We ran PBE calculations in VASP 6.6.1 for 15 films with (100) faces, and the table shows the resulting minimum direct gap, ionisation energy and electron affinity. We started from structures that had been relaxed with PBEsol.

```
crystal         crystal structure    film  minimum direct gap (eV)  ionisation energy (eV)  electron affinity (eV)
SiO2(100)                  rutile   6.3 Å                     4.73                    8.73                   4.035
GaInO3(100)                  C2/m   6.3 Å                     2.07                    6.75                   4.720
Zn6Te5Se(100)                  C2  19.1 Å                     1.49                    5.16                   3.661
Pb3Te2S(100)               I4/mmm   4.5 Å                     1.16                    4.70                   3.589
LiAgSe(100)                  P2_1  12.3 Å                     1.41                    4.93                   3.579
MgSiO3(100)                  C2/m  10.3 Å                     3.22                    6.46                   3.258
HfTiO4(100)                 I-4m2   7.8 Å                     3.33                    6.84                   3.796
SrCaO4(100)                  I422   7.3 Å                     2.30                    3.62                   1.338
Sc2GeTe4(100)               I-4m2   5.8 Å                     1.16                    4.89                   4.197
ZrO2(100)                P4_2/nmc   9.0 Å                     3.10                    5.09                   2.060
LaNbSi2O8(100)              I-4m2   6.9 Å                     2.74                    7.17                   4.512
SiGeO4(100)                Pmn2_1   5.6 Å                     2.85                    8.03                   5.216
Al3In2P5(100)                Imm2   8.0 Å                     1.54                    5.59                   4.070
HfO2(100)                P4_2/nmc   7.1 Å                     3.78                    5.74                   2.023
BaBiBrO2(100)                I4mm   4.1 Å                     2.77                    5.49                   2.724
```

If you split the table, the 10 crystals that contain oxygen come to a mean minimum direct gap of 3.09 eV, compared with 1.35 eV for the rest. There is a general trend in the table for the ionisation energy to be higher where the minimum direct gap is larger. An example that goes the other way: the minimum direct gap of ZrO2(100) (3.10 eV) is larger than that of GaInO3(100) (2.07 eV), and still ZrO2(100) has a lower ionisation energy, 5.09 eV compared with 6.75 eV.